Here is what I got for 11 point defects in crystals that contain fluorine. The table lists their gap between filled and empty levels, defect formation energy and maximum atomic spin moment, all calculated with r2SCAN in GPAW 26.7.0.

| crystal | crystal structure | defect | gap between filled and empty levels (eV) | defect formation energy (eV) | max. spin moment of an atom (μB) |
|---|---|---|---|---|---|
| PbF2 | Pnma | F vacancy (4-fold site), cell of 23 atoms | 0.405 | 1.4 | 0.09 |
| AlF3 | R-3c | F vacancy, cell of 31 atoms | 1.905 | 2.1 | 0.10 |
| BaIF | P4/nmm | I vacancy, cell of 23 atoms | 0.657 | 4.0 | 0.01 |
| K2GeF6 | P-3m1 | F vacancy, cell of 26 atoms | 1.557 | 5.3 | 0.24 |
| InBF4 | Pnma | F vacancy (site 1 of 3), cell of 23 atoms | 1.360 | 6.1 | 0.10 |
| Cs3RbF4 | Pm-3m | F vacancy (next to 6 Cs), cell of 31 atoms | 0.404 | 6.4 | 0.02 |
| BaSr3F8 | Pm-3m | F vacancy, cell of 23 atoms | 0.792 | 6.8 | 0.03 |
| NaHF2 | I4/mcm | Na vacancy, cell of 31 atoms | 0.000 | 7.2 | 0.08 |
| RbCdF3 | cubic perovskite | Cd vacancy, cell of 39 atoms | 0.000 | 7.7 | 0.09 |
| BaClF | P4/nmm | Ba vacancy, cell of 23 atoms | 0.000 | 12.6 | 0.16 |
| KMgF3 | cubic perovskite | Mg vacancy, cell of 39 atoms | 0.000 | 14.1 | 0.19 |

I see a tendency for a higher defect formation energy to come with a smaller gap between filled and empty levels, with a few entries that don't follow it. One case that doesn't fit is the F vacancy in K2GeF6 compared with the F vacancy in PbF2. The defect formation energy of the F vacancy in K2GeF6 is 5.3 eV and that of the F vacancy in PbF2 is 1.4 eV, but the gap between filled and empty levels of the F vacancy in K2GeF6 (1.557 eV) is larger than the 0.405 eV of the F vacancy in PbF2. The defect energies are for neutral defects, with atoms exchanged with the pure elements.